# Calculated volume per atom, lattice parameter b and band gap of crystals of space group P1 that contain tellurium

For 6 crystals of space group P1 that contain tellurium, the table lists volume per atom, lattice parameter b and band gap as calculated at the PBEsol level in the unnamed plane-wave code.

```
crystal	volume per atom (Å³)	b (Å)	band gap (eV)
PdPt3Te2Se2S4	22.07	5.79	0.9
ZnCu2GeTe2Se2	23.87	5.77	0.0
ZnCu2GeTe3Se	25.20	5.87	0.0
ZnBe2Cd3Te6	28.58	7.48	1.4
Zn2Cd3HgTe6	31.94	7.77	0.5
ZnCdHgTe3	31.98	7.77	0.3
```

I find the largest value of volume per atom for ZnCdHgTe3, 31.98 Å³, and the smallest for PdPt3Te2Se2S4, 22.07 Å³. I see a general tendency for lattice parameter b and volume per atom to increase together. The tendency does not hold for PdPt3Te2Se2S4 and ZnCu2GeTe2Se2. Although PdPt3Te2Se2S4 has the larger lattice parameter b, 5.79 Å compared with 5.77 Å, its volume per atom of 22.07 Å³ is smaller than the 23.87 Å³ of ZnCu2GeTe2Se2. I find a mean volume per atom of 23.71 Å³ for the 3 crystals that contain selenium and of 30.83 Å³ for the remainder.